For 13 crystals that contain oxygen, the following table gives the longitudinal speed of sound, maximum zone-centre phonon frequency without LO shift and band gap. These values come from calculations with PBE, carried out in GPAW. Unlike the other columns, the mean atomic mass is not computed from the calculations. It is fixed by the formula alone.

```
crystal            longitudinal speed of sound (km/s)  max. phonon at Γ, no LO shift (cm⁻¹)  mean atomic mass (u)  band gap (eV)
SrCaSn2O6 (Fm-3m)                                6.84                                   801                    46           1.30
SrTi2SnO6 (Fm-3m)                                7.49                                   797                    40           1.54
SrMoGeO6 (P312)                                  5.61                                   732                    39           1.88
ZrGeO4 (Pmn2_1)                                  7.84                                   768                    38           1.77
Zr3GeO8 (Cmmm)                                   7.83                                   758                    40           2.27
K2Si2Pb2O7 (P-3)                                 3.73                                   958                    51           3.15
ScAlO3 (R-3)                                     9.20                                   678                    24           4.44
MgTiO3 (R3c)                                     8.26                                   765                    24           3.43
ZrO2 (fluorite)                                  7.85                                   555                    41           3.34
BaCaZr2O6 (Pmm2)                                 6.39                                   717                    46           3.26
MgSiO3 (R3c)                                    10.17                                   807                    20           4.94
BaCaHf2O6 (Pmm2)                                 5.83                                   754                    63           3.54
SrSn2PbO6 (Fm-3m)                                5.88                                   769                    63           1.15
```

The two ends of the table in longitudinal speed of sound are MgSiO3, with 10.17 km/s, and K2Si2Pb2O7, with 3.73 km/s, the former having the highest longitudinal speed of sound and the latter the lowest longitudinal speed of sound. If we order the crystals by mean atomic mass, we see that those with a higher mean atomic mass mostly have a lower longitudinal speed of sound, though not in every case. SrCaSn2O6 and SrMoGeO6 run against this tendency. SrCaSn2O6 has the higher mean atomic mass (46 u against 39 u), while its longitudinal speed of sound of 6.84 km/s is higher than the 5.61 km/s of SrMoGeO6. When band gaps are calculated with PBE, they are usually smaller than the measured gaps. Whether all of these crystals can be made is not something calculations of this kind can show, and a number of them exist only on paper.